### Calculated density, volume per atom and lattice parameter c of crystals of space group I-42d that contain tellurium

This table covers 7 crystals of space group I-42d that contain tellurium. The columns give density, volume per atom and lattice parameter c, calculated with WC in SIESTA 5.4.2. The column for mean atomic mass is not a result of the calculations. It is taken from the formula.

| crystal | density (g/cm³) | volume per atom (Å³) | c (Å) | mean atomic mass (u) |
|---|---|---|---|---|
| AgInTe2 | 5.9 | 33.717 | 12.8674 | 119.5 |
| InCuTe2 | 5.9 | 30.349 | 12.5221 | 108.4 |
| GaAgTe2 | 5.9 | 30.197 | 12.1881 | 108.2 |
| MgCdTe2 | 4.8 | 34.157 | 13.0116 | 98.0 |
| AlAgTe2 | 5.4 | 30.055 | 12.1090 | 97.5 |
| GaCuTe2 | 5.8 | 27.576 | 12.0762 | 97.1 |
| B2TeC | 5.8 | 11.638 | 8.8079 | 40.3 |

MgCdTe2 has the largest lattice parameter c in the table, 13.0116 Å. The smallest lattice parameter c belongs to B2TeC, with 8.8079 Å. The volume per atom and the lattice parameter c rank the crystals the same way, without exception.